Calculations with WC in Quantum ESPRESSO 7.5 gave the net spin moments per atom of the 11 crystals that contain molybdenum listed here. Before these calculations, all structures had been relaxed using PBE. The mean atomic mass came from the formula alone and needed no calculation.

```
crystal,structure,mean atomic mass (u),net moment per atom (μB)
Sr3VMoO7,I4mm,43.48,0.045
V2WMoO8,P1,42.47,0.314
Ba2CoMoO6,Fm-3m,52.55,0.300
Fe2MoB4,Immm,35.84,0.206
Ba2FeMoO6,Fm-3m,52.24,0.400
Ba2NiMoO6,Fm-3m,52.53,0.200
K2NaMoF6,Fm-3m,31.11,0.300
Sr3ZrMoO7,I4mm,46.84,0.068
TaV2MoO6,R3,47.48,0.312
Ca3HfMoO7,I4mm,42.22,0.048
HfMoPb3O7,I4mm,84.00,0.132
```

- Ba2FeMoO6 showed the largest net spin moment per atom in the table (0.400 μB), while the smallest net spin moment per atom, 0.045 μB, was found for Sr3VMoO7.
- No clear relation between the net spin moment per atom and the mean atomic mass appeared in this table.
- A mean net spin moment per atom of 0.300 μB was found for the 3 crystals that contain barium, compared with 0.178 μB for the remainder.